This table lists the change in volume per atom, gap between filled and empty levels and distance to the site's neighbours of 6 cobalt-doped crystals that contain nitrogen, which I calculated with PBEsol in VASP.

```
crystal   crystal structure                                                                 defect  change in volume (%)  gap between filled and empty levels (eV)  mean distance to neighbours (Å)
InAlN2                 P3m1                                             Co-doped, cell of 36 atoms                  0.15                                     0.000                            1.997
Mg2AlIN2              I-4m2                                             Co-doped, cell of 30 atoms                 -0.66                                     0.386                            2.031
LiNO3                  R-3c                                             Co-doped, cell of 40 atoms                 -0.95                                     0.609                            2.056
Li4NCl                 C2/m  Co-doped, −1.5% biaxial strain in the (10-10) plane, cell of 24 atoms                 -1.20                                     0.241                            2.113
InN                wurtzite                                             Co-doped, cell of 36 atoms                 -1.79                                     0.000                            1.953
ScInN2               P4/mmm                                             Co-doped, cell of 32 atoms                 -2.68                                     0.536                            2.134
```

Averaged over the 3 crystals that contain indium, the gap between filled and empty levels is 0.179 eV. For the rest it is 0.412 eV. As a rule, the gap between filled and empty levels is larger where the distance to the site's neighbours is larger, though not in every case. Co-doped Li4NCl has a larger distance to the site's neighbours than Co-doped Mg2AlIN2 (2.113 Å against 2.031 Å), yet its gap between filled and empty levels is smaller (0.241 eV against 0.386 eV).